We calculated the density and volume per atom of 15 crystals that contain tin with r2SCAN+rVV10, using VASP. The results are shown in the table below. The column with the mean atomic mass is different from the others, because it depends only on the formula and not on any calculation.

| crystal | structure | density (g/cm³) | volume per atom (Å³) | mean atomic mass (u) |
|---|---|---|---|---|
| SnSe2 | Pnnm | 5.8 | 26.33 | 92 |
| SnO | CsCl type | 7.6 | 14.75 | 67 |
| SnO | zinc blende | 5.7 | 19.64 | 67 |
| SnO2 | rutile | 6.9 | 12.06 | 50 |
| ZnSnI6 | Fm-3m | 4.2 | 46.74 | 118 |
| SnSe | rock salt | 6.1 | 26.88 | 99 |
| SnH2 | rutile | 4.9 | 13.66 | 40 |
| SnSe | Pnma | 6.0 | 27.36 | 99 |
| SnSe2 | P6_3/mmc | 6.2 | 24.74 | 92 |
| SnH2 | I4_1/amd | 4.2 | 15.76 | 40 |
| ZrSnI6 | Fm-3m | 3.8 | 53.03 | 121 |
| Nb2SnAs4 | P-42m | 5.6 | 25.54 | 86 |
| SnO2 | fluorite | 7.7 | 10.83 | 50 |
| Ge2SnO3 | Cmmm | 5.5 | 15.67 | 52 |
| SnS | Pnma | 5.1 | 24.62 | 75 |

Of all the crystals in the table, ZrSnI6 has the largest volume per atom, at 53.03 Å³, and SnO2 (fluorite) has the smallest volume per atom, at 10.83 Å³. There is a tendency in the table: where the mean atomic mass is higher, the volume per atom is usually larger as well. It is a tendency, not a strict law, so some crystals may not follow it. One exception is given by SnO (CsCl type) and SnH2 (I4_1/amd), with values of mean atomic mass of 67 u and 40 u and values of volume per atom of 14.75 Å³ and 15.76 Å³. Here the crystal with the higher mean atomic mass, SnO (CsCl type), has the smaller volume per atom. Let us look at one more case that does not follow the pattern. For SnO2 (fluorite) the mean atomic mass is 50 u and for SnH2 (rutile) it is 40 u, so SnO2 (fluorite) has the higher mean atomic mass. Even so, its volume per atom of 10.83 Å³ is smaller than the value of 13.66 Å³ for SnH2 (rutile).